**Gallium-doped crystals and their change in volume per atom, maximum gap near the Fermi level and distance to the site's neighbours**

The table lists the change in volume per atom, maximum gap near the Fermi level and distance to the site's neighbours of 18 gallium-doped crystals. All values were calculated with PBEsol in the unnamed plane-wave code.

```
crystal,crystal structure,defect,change in volume (%),max. gap near the Fermi level (eV),mean distance to neighbours (Å)
MgZn7O8,Amm2,"Ga-doped, cell of 32 atoms",0.733,0.76,1.887
NbInO4,P2/c,"Ga-doped, cell of 24 atoms",-3.073,3.21,2.037
Ag2GeS3,Cmc2_1,"Ga-doped, cell of 36 atoms",-0.394,0.41,2.292
ZnBeTe2,I-42d,"Ga-doped, cell of 32 atoms",1.037,0.92,2.748
Cd4HgTe5,I-4,"Ga-doped, cell of 30 atoms",-0.071,0.21,2.709
CaGe2O5,P-1,"Ga-doped, cell of 32 atoms",1.432,2.77,1.976
ZnAg2GeTe4,I-4,"Ga-doped, cell of 32 atoms",-0.378,0.34,2.626
Si3SnC4,P3m1,"Ga-doped, −1.5% biaxial strain in the (0001) plane, cell of 32 atoms",-0.435,0.93,1.989
Zn3CdSe4,P-43m,"Ga-doped, cell of 32 atoms",0.199,0.87,2.484
Mg3BN3,P6_3/mmc,"Ga-doped, cell of 56 atoms",1.504,1.14,1.739
AlIn5AsP5,P3m1,"Ga-doped, cell of 48 atoms",0.009,0.40,2.448
ScInSi2O7,C2,"Ga-doped, cell of 33 atoms",2.377,3.29,1.828
MnNiF4,Cmmm,"Ga-doped, cell of 24 atoms",2.335,0.83,1.913
ZrO2,P4_2/nmc,"Ga-doped, cell of 24 atoms",-1.239,3.97,1.886
SiO2,I-42d,"Ga-doped, cell of 48 atoms",2.177,5.52,1.817
ZnCd3Te2S2,Cmm2,"Ga-doped, cell of 32 atoms",1.136,0.36,2.521
MgGeP2,I-42d,"Ga-doped, cell of 40 atoms",0.058,1.30,2.348
MgPbO3,R3c,"Ga-doped, cell of 40 atoms",0.252,0.87,2.028
```

The distance to the site's neighbours tends to fall as the maximum gap near the Fermi level rises. When the maximum gap near the Fermi level is larger, the distance to the site's neighbours is mostly smaller. Ga-doped MgGeP2 and Ga-doped MgZn7O8 go against this trend. Ga-doped MgGeP2 has the larger maximum gap near the Fermi level of the two, 1.30 eV against 0.76 eV. Yet its distance to the site's neighbours is larger: 2.348 Å against 1.887 Å. Ga-doped ZnBeTe2 and Ga-doped Ag2GeS3 are another exception. Ga-doped ZnBeTe2 has the larger maximum gap near the Fermi level, with 0.92 eV against 0.41 eV. Yet its distance to the site's neighbours is larger than that of Ga-doped Ag2GeS3, with 2.748 Å against 2.292 Å. The maximum gap near the Fermi level of Ga-doped ZnBeTe2 (0.92 eV) is close to that of Ga-doped Si3SnC4 (0.93 eV). The distance to the site's neighbours is not. It is 2.748 Å for Ga-doped ZnBeTe2 and 1.989 Å for Ga-doped Si3SnC4.